**Defect formation energy, outward shift of the neighbours and density of states near the Fermi level of point defects in crystals that contain cadmium**

We calculated the defect formation energy, outward shift of the neighbours and density of states near the Fermi level of 13 point defects in crystals that contain cadmium with r2SCAN, using VASP 6.6.1, and collected the results in the table below.

<table>
<tr><th>crystal</th><th>crystal structure</th><th>defect</th><th>defect formation energy (eV)</th><th>mean outward shift of neighbours (Å)</th><th>DOS within 0.4 eV of the Fermi level (states/eV per atom)</th></tr>
<tr><td>SrCd2Sb2</td><td>P-3m1</td><td>Sr-on-Cd antisite, cell of 30 atoms</td><td>−1.0</td><td>0.17</td><td>0.01</td></tr>
<tr><td>Cd2SeS</td><td>R-3m</td><td>Se vacancy, cell of 27 atoms</td><td>2.3</td><td>0.16</td><td>0.13</td></tr>
<tr><td>CdSnTeSe</td><td>R3m</td><td>Te vacancy, cell of 27 atoms</td><td>1.8</td><td>−0.15</td><td>0.14</td></tr>
<tr><td>Na2CdPb</td><td>F-43m</td><td>Pb-on-Cd antisite, cell of 32 atoms</td><td>0.4</td><td>0.09</td><td>0.20</td></tr>
<tr><td>LiCdPtSn</td><td>F-43m</td><td>Pt vacancy, cell of 31 atoms</td><td>1.9</td><td>−0.08</td><td>0.25</td></tr>
<tr><td>Zn5Cd</td><td>P-6m2</td><td>Zn vacancy (site 2 of 3), cell of 23 atoms</td><td>0.2</td><td>−0.08</td><td>0.25</td></tr>
<tr><td>Li2CdPd</td><td>Heusler</td><td>Pd-on-Cd antisite, cell of 32 atoms</td><td>−0.2</td><td>−0.12</td><td>0.29</td></tr>
<tr><td>Mg3CdCu8</td><td>P-4m2</td><td>Mg vacancy (next to 12 Cu and 4 Mg), cell of 23 atoms</td><td>1.7</td><td>−0.02</td><td>0.34</td></tr>
<tr><td>CdSnAs2</td><td>R-3m</td><td>As-on-Sn antisite, cell of 28 atoms</td><td>0.6</td><td>−0.09</td><td>0.49</td></tr>
<tr><td>CdO</td><td>rock salt</td><td>Cd vacancy, cell of 31 atoms</td><td>2.1</td><td>0.16</td><td>0.51</td></tr>
<tr><td>Cd3Os4Si3</td><td>C2/m</td><td>Si vacancy (next to 2 Cd, 5 Os and 5 Si), cell of 29 atoms</td><td>2.4</td><td>−0.07</td><td>0.62</td></tr>
<tr><td>Ti2Cd</td><td>I4/mmm</td><td>Cd vacancy, cell of 26 atoms</td><td>1.4</td><td>−0.03</td><td>0.72</td></tr>
<tr><td>Zr5CdPb3</td><td>P6_3/mcm</td><td>Cd-on-Pb antisite, cell of 36 atoms</td><td>1.0</td><td>−0.01</td><td>0.78</td></tr>
</table>

Knowing the density of states near the Fermi level of a crystal in this table says little about its outward shift of the neighbours. The mean outward shift of the neighbours is −0.11 Å among the 3 crystals that contain tin and 0.03 Å among the others. Of all entries, the Sr-on-Cd antisite in SrCd2Sb2 has the largest outward shift of the neighbours (0.17 Å) and the Te vacancy in CdSnTeSe the smallest outward shift of the neighbours (−0.15 Å).